Computed density of states near the Fermi level, net spin moment per atom and degree of spin polarisation near the Fermi level of crystals that contain ruthenium

Listed are 9 crystals that contain ruthenium with their density of states near the Fermi level, net spin moment per atom and degree of spin polarisation near the Fermi level, all calculated with AM05 as implemented in SIESTA.

```
crystal    structure  DOS within 0.2 eV of the Fermi level (states/eV per atom)  net moment per atom (μB)  degree of spin polarisation (%)
Sr2HfRuO6       I4/m                                                      0.288                     0.200                               87
Ba2TaRuO6     P4/mmm                                                      0.327                     0.096                               21
Ba2TaRuO6      Fm-3m                                                      0.452                     0.059                               32
Fe2RuBiO6         R3                                                      0.531                     0.100                               82
BaRu2PbO6       Imm2                                                      0.565                     0.330                                2
FeRuBi2O6       C2/m                                                      0.598                     0.480                               33
BaCaRu2O6       Imm2                                                      0.642                     0.312                                3
FeRuBi2O6         R3                                                      0.664                     0.393                               21
CoRu            P2/m                                                      1.399                     0.103                                1
```

As a rule, though not strictly, the density of states near the Fermi level falls as the degree of spin polarisation near the Fermi level rises in this table. Compare FeRuBi2O6 (C2/m) with Ba2TaRuO6 (P4/mmm): the degree of spin polarisation near the Fermi level is 33 % against 21 %, while the density of states near the Fermi level is 0.598 states/eV per atom against 0.327 states/eV per atom, so the density of states near the Fermi level of FeRuBi2O6 (C2/m) is higher despite its higher degree of spin polarisation near the Fermi level. The same deviation occurs for FeRuBi2O6 (R3) and BaRu2PbO6. With a degree of spin polarisation near the Fermi level of 21 % against 2 %, FeRuBi2O6 (R3) has the higher degree of spin polarisation near the Fermi level, while its density of states near the Fermi level (0.664 states/eV per atom) is higher than that of BaRu2PbO6 (0.565 states/eV per atom).